**Films that contain strontium: calculated surface energy and work function**

I ran PBEsol calculations in GPAW 26.7.0 for 19 films that contain strontium, and the table gives the resulting surface energy and work function.

| crystal | crystal structure | film | surface energy (J/m²) | work function (eV) |
|---|---|---|---|---|
| Sr2AuC(001) | Cmcm | 12.5 Å | 0.57 | 2.94 |
| Sr2CuO3(010) | Immm | 5.9 Å | 1.16 | 3.43 |
| SrCu2O3(100) | Cmmm | 5.9 Å | 0.95 | 4.08 |
| SrPtGe3(100) | I4mm | 4.5 Å | 0.89 | 4.05 |
| SrLa(11-20) | WC type | 15.4 Å | 0.57 | 2.60 |
| Ba2SrSi6(010) | C2/m | 4.0 Å | 0.75 | 3.59 |
| SrAs(10-10) | P-62m | 14.3 Å | 0.88 | 2.65 |
| SrMg2(10-10) | P6_3/mmc | 16.7 Å | 0.58 | 2.85 |
| BaSrRuO4(100) | I4mm | 5.8 Å | 1.15 | 3.18 |
| SrVN2(010) | P2_1/c | 11.0 Å | 1.51 | 2.98 |
| BaSrBi(100) | Imm2 | 10.3 Å | 0.40 | 2.37 |
| SrSnP(100) | P4/nmm | 8.6 Å | 0.77 | 3.38 |
| Sr2N(11-20) | R-3m | 3.8 Å | 0.46 | 1.86 |
| SrRu2As2(100) | I4/mmm | 8.3 Å | 1.57 | 4.06 |
| SrPb(010) | Cmcm | 6.1 Å | 0.37 | 2.31 |
| SrNi2Ge2(100) | I4/mmm | 4.1 Å | 1.13 | 3.69 |
| Sr2Ca2Bi2O(100) | Imm2 | 7.2 Å | 0.80 | 3.34 |
| SrScSi2Sn2(010) | Amm2 | 8.5 Å | 0.64 | 3.57 |
| SrGe2(11-20) | CdI2 type | 6.2 Å | 0.71 | 3.66 |

SrCu2O3(100) had the largest work function in the table (4.08 eV), and Sr2N(11-20) had the smallest work function (1.86 eV). There was a general tendency for a higher surface energy to go with a larger work function. SrVN2(010) and SrGe2(11-20) did not fit this. The surface energy of SrVN2(010) was higher (1.51 J/m² against 0.71 J/m²), but its work function was smaller, 2.98 eV against 3.66 eV. SrAs(10-10) and SrScSi2Sn2(010) broke the trend as well: SrAs(10-10) had the higher surface energy (0.88 J/m² against 0.64 J/m²), yet its work function was smaller than that of SrScSi2Sn2(010) (2.65 eV against 3.57 eV). For the 3 crystals that contain germanium, the work function averaged 3.80 eV, compared with 3.07 eV for the remaining ones.